The table lists 16 crystals of space group P3m1 with their minimum direct gap, volume per atom and density. We calculate all values with PBE in GPAW 26.7.0. With PBE, we usually get slightly larger volumes than measured. That makes the densities slightly too low.

```
crystal     minimum direct gap (eV)  volume per atom (Å³)  density (g/cm³)
SnPb2SeS2                     0.168                  27.3            6.861
Zn6TeS5                       0.189                  21.6            4.359
Cd3HgSe2S2                    0.252                  28.0            5.636
Zn3Te2Se                      0.586                  27.3            5.372
Zn3SnO4                       0.630                  13.8            5.688
Be2CdHgTe4                    0.812                  29.1            6.003
MgZn2TeSe2                    0.821                  26.7            4.569
YGaP2                         0.980                  26.3            3.481
Mg2ZnCdO4                     0.981                  13.3            4.523
Zn5BeTeS5                     1.073                  20.6            4.195
BaAlSiH                       1.184                  21.3            3.768
TiSi3C4                       1.376                  11.2            3.337
Al5InN6                       1.411                  11.5            4.011
WMoTeO9                       1.524                  13.8            5.525
YBiO3                         2.418                  14.8            7.758
La5LuO9                       3.822                  16.1            6.976
```

Crystals with a larger volume per atom mostly have a smaller minimum direct gap. An exception is BaAlSiH against Zn3SnO4: BaAlSiH has the larger volume per atom of the two (21.3 Å³ against 13.8 Å³), yet its minimum direct gap of 1.184 eV is larger than that of Zn3SnO4 (0.630 eV). Be2CdHgTe4 and Zn6TeS5 give one more counterexample. Here Be2CdHgTe4 has the larger volume per atom: 29.1 Å³ versus 21.6 Å³. But the minimum direct gap of Be2CdHgTe4 is 0.812 eV, and that value is larger than the 0.189 eV of Zn6TeS5. The minimum direct gap of La5LuO9 is 3.822 eV. This is the largest value here. The smallest value belongs to SnPb2SeS2, at 0.168 eV.